## Crystals of space group Pnma: band gaps

Calculated band gaps of 11 crystals of space group Pnma are given below. Method: HSE03. Program: VASP. All crystal structures come from a prior relaxation with PBEsol. Mean atomic mass is fixed by the formula and is not a calculated quantity.

```
crystal  band gap (eV)  mean atomic mass (u)
HfPtSi            0.00                 133.9
ZrPtSi            0.00                 104.8
TiPtSi            0.00                  90.3
SnS               0.87                  75.4
Na2S              3.04                  26.0
TiO2              4.35                  26.6
ZnSiO3            5.49                  28.3
LaScO3            5.61                  46.4
LaYO3             6.08                  55.2
LaLuO3            6.11                  72.4
NaMgF3            8.97                  20.9
```

Mean band gap: 0.00 eV for the 3 crystals that contain platinum, 5.07 eV for the rest. The table shows a tendency toward a smaller band gap in crystals with a higher mean atomic mass. One exception: LaLuO3, with mean atomic mass 72.4 u, has a band gap of 6.11 eV, while Na2S, with mean atomic mass 26.0 u, has 3.04 eV. So LaLuO3 has the higher mean atomic mass but its band gap is larger.